**Table of calculated work function and density of states near the Fermi level for films that contain palladium**

This section reports calculated work function and density of states near the Fermi level for 7 films that contain palladium. All values were obtained with r2SCAN as implemented in VASP 6.6.1. All calculations were performed on structures that had been relaxed beforehand with PBE.

```
crystal         crystal structure    film  work function (eV)  DOS within 0.2 eV of the Fermi level (states/eV per atom)
NiPdGe(010)                  Amm2  16.6 Å               4.676                                                        0.3
Pd2SiGe(100)               Pmn2_1   8.7 Å               4.645                                                        0.4
PdRuSi4(11-20)               R-3m   8.1 Å               4.683                                                        0.4
Mg2ZnPd(110)              Heusler   9.1 Å               3.883                                                        0.5
AgAu2Pd(11-20)              P-6m2   7.2 Å               4.737                                                        0.5
PdPtSi2(100)               Pmn2_1   3.6 Å               5.070                                                        0.6
LiPd3(111)             Cu3Au type   6.7 Å               4.579                                                        1.1
```

For the crystals listed, the density of states near the Fermi level gives no reliable indication of the work function. The density of states near the Fermi level ranges from 0.3 states/eV per atom for NiPdGe(010) to 1.1 states/eV per atom for LiPd3(111).